For 13 crystals of four elements I calculated the elastic constant C44, minimum optical phonon frequency and Young's modulus with MACE-MPA-0, using MACE, and collected the results in the table below. The mean atomic mass isn't a calculated result. It follows directly from the chemical formula.

| crystal | structure | C44 (GPa) | min. optical phonon at Γ (cm⁻¹) | mean atomic mass (u) | Young's modulus (GPa) |
|---|---|---|---|---|---|
| LiMg2InS4 | I-42m | 30.1 | 104 | 37 | 53.2 |
| MgCu2SiS4 | P-3m1 | 1.6 | 11 | 38 | 31.8 |
| LaTi2TaO8 | I-4m2 | 0.5 | 92 | 45 | 72.0 |
| Sr2ZrNbO6 | P4/m | 65.7 | 21 | 46 | 193.0 |
| HfMn2SnO6 | R3 | 68.0 | 103 | 50 | 179.3 |
| KLaSn2O6 | P4/mmm | 72.9 | 49 | 51 | 207.5 |
| LuScIn2O6 | P-3m1 | 66.3 | -108 | 55 | 150.1 |
| Ti2FeSnC | P4/mmm | 72.8 | -68 | 56 | 178.8 |
| Ga8As4P3N | R3m | 32.9 | 69 | 60 | 94.4 |
| MgSnAsP | R3m | 7.7 | 74 | 62 | 37.6 |
| La2TiPbO6 | R-3 | 30.3 | 47 | 63 | 103.5 |
| Zn8TeSe3S4 | P3m1 | 21.6 | 24 | 63 | 67.7 |
| Ta2Nb2SiC3 | R3m | 78.6 | 72 | 76 | 251.8 |

- On the whole, Young's modulus and elastic constant C44 rise together here. Where the Young's modulus is higher, the elastic constant C44 is usually higher as well.
- Compare LaTi2TaO8 with LiMg2InS4. Although LaTi2TaO8 has the higher Young's modulus, 72.0 GPa against 53.2 GPa, its elastic constant C44 of 0.5 GPa is lower than that of LiMg2InS4, 30.1 GPa.
- The mean elastic constant C44 is 13.1 GPa for the 3 crystals that contain magnesium and 51.0 GPa for all the others.

Keep in mind that a negative value among these phonon frequencies marks an imaginary frequency. When one shows up, the structure is not stable in this form.